Worked example: gap between filled and empty levels and maximum atomic spin moment of point defects in crystals that contain oxygen

We begin with a table of 16 point defects in crystals that contain oxygen, giving the gap between filled and empty levels and maximum atomic spin moment of each as calculated with r2SCAN+rVV10 in the unnamed program. Before these calculations were made, each structure was relaxed using HSE06.

```
crystal,crystal structure,defect,gap between filled and empty levels (eV),max. spin moment of an atom (μB)
La2MgHfO6,P2_1/c,"N-doped, cell of 40 atoms",1.31,0.692
CaGe2O5,Pbam,"P-doped, cell of 32 atoms",1.08,0.424
MgWO4,P2/c,"P-doped, cell of 24 atoms",1.02,0.367
TiO2,I4_1/amd,"As-doped, cell of 30 atoms",0.94,0.402
Ba2LaRuO6,R-3,"S-doped, cell of 30 atoms",0.85,1.795
Sr2GeO4,Ama2,"Y-doped, cell of 28 atoms",0.84,0.186
Nb2O5,C2/c,"Pt-doped, cell of 28 atoms",0.81,0.619
PbTiO3,P2_1/m,"Bi-doped, cell of 30 atoms",0.81,0.167
SrAl4O7,C2/c,"Pb-doped, cell of 48 atoms",0.81,0.257
BaO,NiAs type,"As-doped, cell of 48 atoms",0.72,0.578
TaNO,C2/m,"Ir-doped, cell of 36 atoms",0.70,0.729
LiLa2FeO6,R-3,8.33% S,0.61,2.472
AuPO4,C2/c,"Pt-doped, cell of 36 atoms",0.51,0.497
LiRuBi2O6,P2_1/c,"Sn-doped, cell of 40 atoms",0.35,1.621
BaAl2O4,P6_322,25% Pb,0.20,0.215
BaNi2As2O8,R-3,"Ge-doped, cell of 52 atoms",0.17,1.682
```

Of all the crystals listed, LiLa2FeO6 with 8.33% S has the largest maximum atomic spin moment (2.472 μB) and Bi-doped PbTiO3 the smallest (0.167 μB). Setting the gap between filled and empty levels against the maximum atomic spin moment, we find no consistent pattern in these crystals.